Notes on volume per atom, density and minimum optical phonon frequency of crystals of space group C2/m that contain nitrogen

For 15 crystals of space group C2/m that contain nitrogen I calculated the volume per atom, density and minimum optical phonon frequency with PET-OMAD-S, using UPET. The results are in the table. Unlike the other columns, the mean atomic mass follows directly from the formula.

| crystal | volume per atom (Å³) | mean atomic mass (u) | density (g/cm³) | min. optical phonon at Γ (cm⁻¹) |
|---|---|---|---|---|
| Ta2Nb2VN5 | 10.15 | 67 | 10.9 | -151 |
| TiNbN2 | 9.93 | 42 | 7.1 | -88 |
| Ca2HgC3N6 | 14.07 | 33 | 3.9 | -52 |
| MgSnC2N4 | 13.17 | 28 | 3.5 | 75 |
| Hf5Nb2N7 | 11.16 | 84 | 12.5 | 94 |
| Sc5GaN6 | 10.87 | 32 | 4.8 | 103 |
| Sc5Ga2N7 | 10.67 | 33 | 5.1 | 112 |
| NbMo3N4 | 10.01 | 55 | 9.1 | 123 |
| Sc5InN6 | 11.37 | 35 | 5.2 | 126 |
| Zr3Ti4N7 | 10.42 | 40 | 6.4 | 127 |
| YSc4InN6 | 11.91 | 39 | 5.4 | 134 |
| ZrMo5N6 | 10.14 | 55 | 8.9 | 142 |
| YAl2InN4 | 10.80 | 39 | 6.0 | 145 |
| Zr3CN2 | 12.10 | 52 | 7.2 | 163 |
| Sc5AlN6 | 10.70 | 28 | 4.3 | 166 |

- Of all entries, Sc5AlN6 comes out with the highest minimum optical phonon frequency (166 cm⁻¹). The lowest minimum optical phonon frequency is that of Ta2Nb2VN5, at -151 cm⁻¹.
- I see no clear relation between minimum optical phonon frequency and mean atomic mass in this table.
- Replacing one element by the next in its group gives Sc5AlN6 166 cm⁻¹, Sc5GaN6 103 cm⁻¹, Sc5InN6 126 cm⁻¹, so the minimum optical phonon frequency does not move steadily either way.
- Among the entries, 4 crystals contain niobium. Their mean minimum optical phonon frequency is -6 cm⁻¹, while the others average 113 cm⁻¹.
- The minimum optical phonon frequency is almost equal for Zr3CN2 and Sc5AlN6, 163 cm⁻¹ against 166 cm⁻¹, yet the mean atomic mass differs clearly, 52 u against 28 u.

Where the table shows a phonon frequency below zero, the frequency is in fact imaginary, so the structure would not stay in this form. These calculations do not tell me whether all of these crystals can be made. Some of them exist only on paper.